# Calculated change in volume per atom and gap between filled and empty levels of point defects in crystals that contain silver

For 8 point defects in crystals that contain silver, the change in volume per atom and gap between filled and empty levels were calculated with HSE06, using the unnamed code, and are collected in the table below.

```
crystal        crystal structure                      defect  change in volume (%)  gap between filled and empty levels (eV)
Ag2O3                       Fdd2                      25% In                 -2.06                                     1.735
InAgO2                      R-3m  Ga-doped, cell of 28 atoms                 -2.90                                     1.661
CdCuAgSiSe4                  I-4  Zn-doped, cell of 32 atoms                 -1.30                                     1.400
ScZrAgSe4                   Imma  Lu-doped, cell of 28 atoms                  1.08                                     0.991
ZnCuAgSnTe4                  I-4  Bi-doped, cell of 32 atoms                  1.06                                     0.000
In3AgP2Te2                 P-4m2                    12.5% Ge                  0.51                                     0.000
Ag2HgSiTe2Se2                 C2  Au-doped, cell of 32 atoms                 -0.97                                     0.000
CdCuAgSiTe4                  I-4                    12.5% Pb                  2.52                                     0.000
```

Averaged over the 4 crystals that contain tellurium, the gap between filled and empty levels comes to 0.000 eV, compared with 1.447 eV for the rest. On the whole, the change in volume per atom and the gap between filled and empty levels move in opposite directions: where the change in volume per atom is larger, the gap between filled and empty levels is mostly smaller. Not every pair follows the tendency. Lu-doped ScZrAgSe4 has the larger change in volume per atom (1.08 %, compared with -0.97 % for Au-doped Ag2HgSiTe2Se2), yet its gap between filled and empty levels is larger (0.991 eV, compared with 0.000 eV).